The table below lists the Young's modulus and elastic constant C13 of 10 crystals of space group P-3m1, calculated with MACE-MPA-0 in MACE 0.3.16.

| crystal | Young's modulus (GPa) | C13 (GPa) |
|---|---|---|
| ZrTa2B3 | 363.58 | 167.97 |
| ZrHf2C2N | 450.43 | 138.55 |
| CoNiSn2 | 108.33 | 90.49 |
| YInCu2O4 | 92.78 | 87.53 |
| Ba3Ta2PbO9 | 125.45 | 79.62 |
| TiZnAg2O4 | 101.32 | 68.24 |
| Pt3SnTe8 | 64.83 | 39.85 |
| GdMn2Sb2 | 46.21 | 36.41 |
| PtSn3Te8 | 21.99 | 35.12 |
| EuCd2SbAs | 44.60 | 28.74 |

No crystal here exceeds ZrHf2C2N in Young's modulus, and none falls below PtSn3Te8, whose value of 21.99 GPa compares with 450.43 GPa for ZrHf2C2N. Sorting the table by Young's modulus shows the elastic constant C13 changing in the same direction in most cases, if not in all. Among the crystals that break the pattern are ZrHf2C2N and ZrTa2B3, where a higher Young's modulus for ZrHf2C2N (450.43 GPa against 363.58 GPa) goes with a lower elastic constant C13 (138.55 GPa against 167.97 GPa).

Calculations of this kind do not show whether all of these crystals can actually be made, and some of them exist only on paper.